### Calculated electron affinity and minimum direct gap of films with (100) faces that contain oxygen

Calculations with LAK in VASP give the electron affinity and minimum direct gap of the 9 films with (100) faces that contain oxygen listed below. The crystal structures had been relaxed with r2SCAN before these calculations.

| crystal | crystal structure | film | electron affinity (eV) | minimum direct gap (eV) |
|---|---|---|---|---|
| RbO(100) | Immm | 12.5 Å | 0.71 | 1.4 |
| SnO2(100) | Pbcn | 9.5 Å | 6.57 | 1.9 |
| HfSnO4(100) | Cmmm | 6.8 Å | 5.63 | 2.5 |
| NaNO2(100) | Imm2 | 8.9 Å | 3.10 | 2.9 |
| GeO2(100) | rutile | 4.4 Å | 5.65 | 3.6 |
| SnSiO4(100) | P-42_1m | 4.5 Å | 4.80 | 3.6 |
| PbHBrO(100) | Pnma | 7.3 Å | 3.46 | 3.6 |
| YClO(100) | P4/nmm | 9.7 Å | 1.47 | 5.2 |
| SiO2(100) | rutile | 10.5 Å | 3.42 | 5.7 |

For these crystals, the minimum direct gap and the electron affinity appear unrelated. The 3 crystals that contain tin have a mean electron affinity of 5.67 eV, the others one of 2.97 eV. SnO2(100) has the largest electron affinity in the table, 6.57 eV, and RbO(100) has the smallest, at 0.71 eV.